For 7 phosphorus-doped crystals, the table gives distance to the site's neighbours, change in volume per atom and substitution energy as calculated with MACE-MPA-0 in MACE.

| crystal | crystal structure | defect | mean distance to neighbours (Å) | change in volume (%) | substitution energy (eV) |
|---|---|---|---|---|---|
| KCSN | Pbcm | P-doped, cell of 32 atoms | 1.59 | 2.5 | 1.837 |
| SiC | P6_3mc | P-doped, −1% biaxial strain in the (0001) plane, cell of 32 atoms | 2.13 | 1.8 | 2.669 |
| MgAl2O4 | Cmcm | P-doped, cell of 70 atoms | 2.23 | 3.0 | 9.687 |
| Al2GaIn3N6 | Cm | P-doped, cell of 24 atoms | 2.24 | 4.9 | 1.746 |
| CuAsS | Pnma | P-doped, cell of 48 atoms | 2.32 | -0.7 | -0.011 |
| Cd2TeSe | P3m1 | P-doped, cell of 36 atoms | 2.52 | -1.9 | 0.854 |
| Ag3BiTe4 | C2/m | P-doped, cell of 24 atoms | 2.76 | -2.4 | 1.039 |

Crystals with a larger distance to the site's neighbours mostly have a lower substitution energy. Compare P-doped MgAl2O4 with P-doped KCSN: distance to the site's neighbours 2.23 Å against 1.59 Å, substitution energy 9.687 eV against 1.837 eV. The distance to the site's neighbours of P-doped MgAl2O4 is larger, and still its substitution energy is higher. The tendency also fails for P-doped Ag3BiTe4 and P-doped CuAsS: with 2.76 Å against 2.32 Å, P-doped Ag3BiTe4 has a larger distance to the site's neighbours, while its substitution energy of 1.039 eV is higher than P-doped CuAsS's -0.011 eV. At 9.687 eV, the substitution energy of P-doped MgAl2O4 is the highest in the table. At -0.011 eV, that of P-doped CuAsS is the lowest. Similar distance to the site's neighbours does not mean similar substitution energy: P-doped MgAl2O4 and P-doped Al2GaIn3N6 have 2.23 Å and 2.24 Å, but 9.687 eV and 1.746 eV.

Each defect is neutral, and its energy counts atoms as exchanged with the pure elements.